### Results for films that contain indium: ionisation energy, electron affinity and minimum direct gap

For 19 films that contain indium, the ionisation energy, electron affinity and minimum direct gap were calculated with r2SCAN+D3(BJ) in the unnamed code. The values are collected in the following table.

| crystal | crystal structure | film | ionisation energy (eV) | electron affinity (eV) | minimum direct gap (eV) |
|---|---|---|---|---|---|
| GaInS3(11-20) | R3c | 9.5 Å | 6.781 | 5.3 | 1.5 |
| GaInO3(10-11) | R-3 | 8.6 Å | 6.556 | 4.8 | 1.7 |
| AlGaInAs3(010) | Imm2 | 6.2 Å | 5.205 | 4.7 | 1.1 |
| GaIn2AsP2(010) | Cc | 6.2 Å | 5.435 | 4.7 | 1.2 |
| In5AsP3N(010) | Imm2 | 8.2 Å | 5.080 | 4.5 | 0.6 |
| Al2InAsN2(11-20) | P3m1 | 7.0 Å | 4.811 | 4.4 | 0.4 |
| Al2GaInN4(100) | I-4 | 11.3 Å | 5.049 | 4.4 | 0.8 |
| InGaZnO4(11-20) | R3m | 8.2 Å | 6.224 | 4.3 | 2.1 |
| InCuSe2(110) | I-42d | 10.2 Å | 5.125 | 4.3 | 0.8 |
| In6SbAs2P3(10-10) | P31m | 19.5 Å | 4.994 | 4.1 | 0.9 |
| ZnAlInO4(11-20) | R3m | 4.9 Å | 5.849 | 4.1 | 1.8 |
| GaInAsP(11-20) | R3m | 12.4 Å | 5.298 | 3.9 | 1.5 |
| GaInP2(11-20) | P3m1 | 4.0 Å | 5.875 | 3.7 | 2.2 |
| ScInCu2O4(11-20) | P-3m1 | 6.5 Å | 4.495 | 3.7 | 0.9 |
| ScInCdO4(11-20) | R3m | 8.5 Å | 5.645 | 3.6 | 2.1 |
| InBiO3(11-20) | R3c | 8.8 Å | 6.102 | 3.6 | 2.6 |
| YGaIn2N4(010) | Cm | 7.1 Å | 4.608 | 3.4 | 1.2 |
| ScAl2InN4(11-20) | P3m1 | 6.6 Å | 4.952 | 3.1 | 1.8 |
| Lu3InN4(010) | C2/m | 8.3 Å | 3.495 | 2.9 | 0.6 |

The table shows a tendency for the minimum direct gap to be larger in crystals whose ionisation energy is higher. The trend does not hold for GaInS3(11-20) and ScInCdO4(11-20). Although the ionisation energy of GaInS3(11-20) is higher, at 6.781 eV compared with 5.645 eV, its minimum direct gap is smaller: 1.5 eV against 2.1 eV. A further exception is AlGaInAs3(010) against ScAl2InN4(11-20): its ionisation energy is higher (5.205 eV against 4.952 eV), yet its minimum direct gap is smaller (1.1 eV against 1.8 eV). Although the ionisation energy of In6SbAs2P3(10-10) (4.994 eV) is close to that of ScAl2InN4(11-20) (4.952 eV), their minimum direct gap differs clearly: 0.9 eV against 1.8 eV.